Runs with MACE-MPA-0 in MACE give the maximum zone-centre phonon frequency without LO shift, volume per atom, elastic constant C12 and elastic constant C11 of 8 crystals that contain gold shown below.

```
crystal,structure,"max. phonon at Γ, no LO shift (cm⁻¹)",volume per atom (Å³),C12 (GPa),C11 (GPa)
Ni2AuGe,Heusler,166.4,13.53,161.19,150
Mn6AlAuC2,P4/mmm,604.3,11.91,93.14,274
LuAuO2,P6_3/mmc,662.7,15.77,75.31,200
Au3N,ReO3 type,273.3,20.17,50.66,108
AlAuTe2,P-3m1,194.8,25.30,58.14,74
Mg3GaAu3Sb,R3m,280.4,20.89,91.79,50
Cd2Ag4AuPd,R-3m,139.3,18.35,74.06,145
In2AuSn,P-6m2,113.1,25.14,40.17,31
```

Crystals with a higher elastic constant C11 tend to have a smaller volume per atom. Compare LuAuO2 with Ni2AuGe: the elastic constant C11 of LuAuO2 is higher at 200 GPa (against 150 GPa), but its volume per atom of 15.77 Å³ is larger than the 13.53 Å³ of Ni2AuGe. The volume per atom ranges from 11.91 Å³ for Mn6AlAuC2 to 25.30 Å³ for AlAuTe2.